Table of degree of spin polarisation near the Fermi level and net spin moment per atom for crystals that contain platinum

The table lists degree of spin polarisation near the Fermi level and net spin moment per atom for 12 crystals that contain platinum. All values were calculated with WC in Quantum ESPRESSO. Relaxation of the structures was done earlier, with PBEsol.

<table>
<tr><th>crystal</th><th>structure</th><th>degree of spin polarisation (%)</th><th>net moment per atom (μB)</th></tr>
<tr><td>CoPtIrRu</td><td>P4mm</td><td>29.7</td><td>0.41</td></tr>
<tr><td>Fe5Pd4Pt</td><td>P4/mmm</td><td>53.6</td><td>1.64</td></tr>
<tr><td>Fe3Pt</td><td>Cu3Au type</td><td>49.9</td><td>2.10</td></tr>
<tr><td>MnCoPdPt</td><td>P4mm</td><td>59.5</td><td>1.61</td></tr>
<tr><td>Co2PdPt</td><td>C2/m</td><td>68.8</td><td>1.09</td></tr>
<tr><td>NiPt</td><td>P4/mmm</td><td>51.0</td><td>0.53</td></tr>
<tr><td>FeCoPt2</td><td>Pmmm</td><td>3.5</td><td>0.53</td></tr>
<tr><td>Fe5Co4Pt</td><td>P4/mmm</td><td>56.4</td><td>2.12</td></tr>
<tr><td>CoCu4Pt</td><td>R-3m</td><td>61.0</td><td>0.30</td></tr>
<tr><td>FeNiPt</td><td>Imm2</td><td>43.5</td><td>1.25</td></tr>
<tr><td>Ni2PdPt</td><td>C2/m</td><td>70.0</td><td>0.52</td></tr>
<tr><td>Ni3Pt</td><td>Cmmm</td><td>66.9</td><td>0.52</td></tr>
</table>

Net spin moment per atom ranges from 0.30 μB for CoCu4Pt to 2.12 μB for Fe5Co4Pt. There is no clear link between degree of spin polarisation near the Fermi level and net spin moment per atom here.